### Calculation of surface energy and density of states near the Fermi level for films with (11-20) faces that contain carbon

The table lists the surface energy and density of states near the Fermi level of 7 films with (11-20) faces that contain carbon, as calculated at the PBE level with SIESTA 5.4.2.

| crystal | crystal structure | film | surface energy (J/m²) | DOS within 0.2 eV of the Fermi level (states/eV per atom) |
|---|---|---|---|---|
| TaNbCN(11-20) | P3m1 | 4.5 Å | 2.936 | 0.706 |
| ZrHfC2(11-20) | R-3m | 5.0 Å | 3.604 | 0.495 |
| ZrHf3CN3(11-20) | R3m | 6.5 Å | 3.052 | 0.489 |
| HfNb2VC4(11-20) | R3m | 6.3 Å | 3.126 | 0.455 |
| TaMoCN(11-20) | P3m1 | 4.4 Å | 2.839 | 0.407 |
| TaWCO(11-20) | P3m1 | 9.1 Å | 0.910 | 0.355 |
| TaSiC2(11-20) | P6_3mc | 8.1 Å | 1.929 | 0.222 |

Among the crystals listed, the density of states near the Fermi level is highest for TaNbCN(11-20), at 0.706 states/eV per atom, and lowest for TaSiC2(11-20), at 0.222 states/eV per atom. A higher surface energy is, in most cases, accompanied by a higher density of states near the Fermi level. HfNb2VC4(11-20) goes against this: its surface energy is higher than that of TaNbCN(11-20) (3.126 J/m² against 2.936 J/m²), yet its density of states near the Fermi level is lower (0.455 states/eV per atom against 0.706 states/eV per atom). Averaged over the 3 crystals that contain nitrogen, the density of states near the Fermi level is 0.534 states/eV per atom. For the remaining crystals, the average is 0.382 states/eV per atom.